For 9 crystals of space group P2/m, the densities of states near the Fermi level were computed with VASP 6.6.1 using r2SCAN. The values are collected in the table below. Relaxation of the crystal structures had been carried out with rev-vdW-DF2 before the present calculations. Only the mean atomic mass is independent of the calculations. It is obtained from the formula of each crystal.

| crystal | mean atomic mass (u) | DOS within 0.2 eV of the Fermi level (states/eV per atom) |
|---|---|---|
| NbFeTe4 | 109.9 | 0.570 |
| HfWTe4 | 145.5 | 0.555 |
| TiMoCl4 | 47.6 | 0.431 |
| ReSnSe4 | 103.5 | 0.413 |
| CrPtSe4 | 93.8 | 0.387 |
| CrPtS4 | 62.6 | 0.383 |
| CrPtTe4 | 126.2 | 0.335 |
| WSnSe4 | 103.1 | 0.319 |
| TaCrTe4 | 123.9 | 0.262 |

No clear relation between mean atomic mass and density of states near the Fermi level emerges from this table.